The following table gives the density of states near the Fermi level and melting point of 10 crystals of space group Cmcm, as calculated with r2SCAN in VASP 6.6.1. A machine-learned potential gave a first melting point, which was then corrected to r2SCAN.

| crystal | DOS within 0.2 eV of the Fermi level (states/eV per atom) | melting point (K) |
|---|---|---|
| VB | 0.28 | 2983.05 |
| CaSi | 0.37 | 1595.40 |
| LaPd | 0.74 | 1275.15 |
| HfPd | 0.55 | 1518.87 |
| WB | 0.37 | 2696.76 |
| YAg | 0.80 | 1193.78 |
| ZrPt | 0.40 | 2023.06 |
| HfNi | 0.57 | 1705.82 |
| HfPt | 0.43 | 2237.82 |
| MoB | 0.42 | 2708.85 |

The highest density of states near the Fermi level in the table was found for YAg (0.80 states/eV per atom), the lowest for VB (0.28 states/eV per atom). The density of states near the Fermi level and the melting point tended to move in opposite directions: where the density of states near the Fermi level was higher, the melting point was usually lower. An exception to this tendency was HfPt: its density of states near the Fermi level was higher than that of CaSi (0.43 states/eV per atom against 0.37 states/eV per atom), yet its melting point was higher (2237.82 K against 1595.40 K). The series HfNi 0.57 states/eV per atom, HfPd 0.55 states/eV per atom, HfPt 0.43 states/eV per atom showed a density of states near the Fermi level that fell with each step down the group.